This table holds 10 crystals of space group P3m1 that contain sulfur. Each row gives the effective hole mass and formation energy, calculated with PBE in VASP.

<table>
<tr><th>crystal</th><th>hole mass (mₑ)</th><th>formation energy (eV/atom)</th></tr>
<tr><td>Zn4TeSeS2</td><td>0.25</td><td>−0.640</td></tr>
<tr><td>ZnCd3SeS3</td><td>0.33</td><td>−0.630</td></tr>
<tr><td>Mg3HgSeS3</td><td>0.34</td><td>−1.074</td></tr>
<tr><td>Mg2ZnCd3Se5S</td><td>0.34</td><td>−0.825</td></tr>
<tr><td>MgCd3SeS3</td><td>0.40</td><td>−0.807</td></tr>
<tr><td>Mg3HgS4</td><td>0.48</td><td>−1.090</td></tr>
<tr><td>Mg4TeSe2S</td><td>0.50</td><td>−1.175</td></tr>
<tr><td>Pb3SeS2</td><td>0.62</td><td>−0.394</td></tr>
<tr><td>HgPbS2</td><td>0.74</td><td>−0.227</td></tr>
<tr><td>NaLiS2</td><td>1.56</td><td>−0.869</td></tr>
</table>

We find no clear link between the effective hole mass and the formation energy in these crystals. The formation energy ranges from −1.175 eV/atom for Mg4TeSe2S to −0.227 eV/atom for HgPbS2.